# Gap between filled and empty levels and maximum atomic spin moment of point defects in crystals that contain oxygen

Calculations with TASK in VASP 6.6.1 provided the gap between filled and empty levels and maximum atomic spin moment of the 8 point defects in crystals that contain oxygen in the table. Prior to these calculations, the crystal structures were relaxed with PBEsol.

| crystal | crystal structure | defect | gap between filled and empty levels (eV) | max. spin moment of an atom (μB) |
|---|---|---|---|---|
| SrO2 | Cmcm | Sc-doped, cell of 48 atoms | 1.363 | 0.603 |
| Al2O3 | R-3c | Se-doped, cell of 40 atoms | 1.362 | 0.511 |
| Sc2Ge2O7 | C2/m | Bi-doped, cell of 33 atoms | 0.977 | 0.237 |
| BaZrO3 | cubic perovskite | 4.17% P | 0.765 | 0.360 |
| GdTaO4 | C2/c | Cl-doped, cell of 24 atoms | 0.038 | 6.765 |
| LaNbO4 | C2/c | Ba-doped, cell of 24 atoms | 0.000 | 0.093 |
| SrSiO3 | cubic perovskite | Sc-doped, cell of 40 atoms | 0.000 | 0.800 |
| SrTiO3 | cubic perovskite | 25% Gd | 0.000 | 6.591 |

Sorting the crystals by maximum atomic spin moment does not produce any clear ordering in gap between filled and empty levels.